## Results for crystals of space group Pmn2_1 that contain tin: bulk modulus and Young's modulus

Calculated values of bulk modulus and Young's modulus for 12 crystals of space group Pmn2_1 that contain tin are given below. All runs used PET-OMat-S in UPET 0.3.1.

| crystal | bulk modulus (GPa) | Young's modulus (GPa) |
|---|---|---|
| HfTiNi2Sn2 | 124 | 179.3 |
| Cu2PdSn | 122 | 102.7 |
| NiCuAgSn | 111 | 57.9 |
| Mn2Ir2SiSn | 107 | 99.9 |
| NiPdSn2 | 98 | 81.5 |
| NiAg2Sn | 98 | 53.4 |
| CoCuSn2 | 94 | 84.2 |
| ScNbSn2 | 91 | 89.2 |
| CuAg2Sn | 81 | 52.2 |
| Mg2Cu2SnSb | 68 | 86.3 |
| CoAgSn2 | 64 | 42.8 |
| Sr2Ca2GeSn | 29 | 46.9 |

The bulk modulus ranged from 29 GPa for Sr2Ca2GeSn up to 124 GPa for HfTiNi2Sn2. In most cases, a crystal with a higher Young's modulus also showed a higher bulk modulus. One case ran the other way: ScNbSn2, with the higher Young's modulus (89.2 GPa against 57.9 GPa for NiCuAgSn), had a bulk modulus of 91 GPa, lower than the 111 GPa of NiCuAgSn.

Not all of these crystals have necessarily been made. Some exist only on paper, and the calculations did not decide the question.